## Density, mean nearest-neighbour distance, formation energy and density of states near the Fermi level of crystals that contain sulfur

Below are calculated density, mean nearest-neighbour distance, formation energy and density of states near the Fermi level for 7 crystals that contain sulfur. Method: PBEsol+D3(BJ)-ATM, program: unnamed code.

| crystal | density (g/cm³) | mean nearest-neighbour distance (Å) | formation energy (eV/atom) | DOS within 0.2 eV of the Fermi level (states/eV per atom) |
|---|---|---|---|---|
| TaS2 (rutile) | 7.05 | 2.39 | −1.0464 | 0.5 |
| TiReS4 (P-6m2) | 6.00 | 2.38 | −0.9242 | 0.7 |
| ReMoS4 (P-6m2) | 7.02 | 2.38 | −0.7775 | 0.5 |
| TiPtSe3S (P3m1) | 7.42 | 2.47 | −0.8084 | 0.3 |
| VPtSe3S (P3m1) | 7.72 | 2.45 | −0.5450 | 0.4 |
| TaS2 (P6_3/mmc) | 7.54 | 2.45 | −1.2301 | 0.7 |
| TaS2 (fluorite) | 7.86 | 2.56 | −0.7076 | 1.3 |

TaS2 (fluorite) has the highest density of states near the Fermi level in the table at 1.3 states/eV per atom, and TiPtSe3S the lowest at 0.3 states/eV per atom. I don't see any clear relation between formation energy and density of states near the Fermi level in this table. Mean density of states near the Fermi level: 0.8 states/eV per atom for the 3 crystals that contain tantalum, 0.5 states/eV per atom for all others.